# Calculated minimum direct gap, maximum zone-centre phonon frequency without LO shift and lattice thermal conductivity at 300 K of crystals that contain arsenic

The table below summarises the minimum direct gap, maximum zone-centre phonon frequency without LO shift and lattice thermal conductivity at 300 K of 7 crystals that contain arsenic. All values were obtained from PBEsol calculations performed in VASP.

```json
[
  {"crystal": "NaZnAs", "structure": "P4/nmm", "minimum direct gap (eV)": 0.4, "max. phonon at Γ, no LO shift (cm⁻¹)": 225.60, "lattice thermal conductivity at 300 K (W/(m K))": 2.6},
  {"crystal": "FeAs2", "structure": "Pnnm", "minimum direct gap (eV)": 0.5, "max. phonon at Γ, no LO shift (cm⁻¹)": 341.83, "lattice thermal conductivity at 300 K (W/(m K))": 38.0},
  {"crystal": "B4Sb3As", "structure": "I-42m", "minimum direct gap (eV)": 0.7, "max. phonon at Γ, no LO shift (cm⁻¹)": 651.75, "lattice thermal conductivity at 300 K (W/(m K))": 161.1},
  {"crystal": "RuAs2", "structure": "Pnnm", "minimum direct gap (eV)": 0.8, "max. phonon at Γ, no LO shift (cm⁻¹)": 305.59, "lattice thermal conductivity at 300 K (W/(m K))": 35.6},
  {"crystal": "Al3As2P", "structure": "I-4m2", "minimum direct gap (eV)": 1.7, "max. phonon at Γ, no LO shift (cm⁻¹)": 422.72, "lattice thermal conductivity at 300 K (W/(m K))": 44.1},
  {"crystal": "BAs", "structure": "R-3m", "minimum direct gap (eV)": 1.9, "max. phonon at Γ, no LO shift (cm⁻¹)": 856.13, "lattice thermal conductivity at 300 K (W/(m K))": 202.5},
  {"crystal": "B6As", "structure": "R-3m", "minimum direct gap (eV)": 2.7, "max. phonon at Γ, no LO shift (cm⁻¹)": 1017.90, "lattice thermal conductivity at 300 K (W/(m K))": 131.7}
]
```

- The largest minimum direct gap in the table belongs to B6As (2.7 eV), and the smallest to NaZnAs (0.4 eV).
- A higher maximum zone-centre phonon frequency without LO shift is, for the most part, accompanied by a larger minimum direct gap.
- One exception is FeAs2 relative to RuAs2. The maximum zone-centre phonon frequency without LO shift is 341.83 cm⁻¹ for FeAs2 and 305.59 cm⁻¹ for RuAs2, but the minimum direct gap of FeAs2, 0.5 eV, is smaller than the 0.8 eV of RuAs2.
- The mean minimum direct gap is 1.8 eV for the 3 crystals that contain boron and 0.8 eV for all others.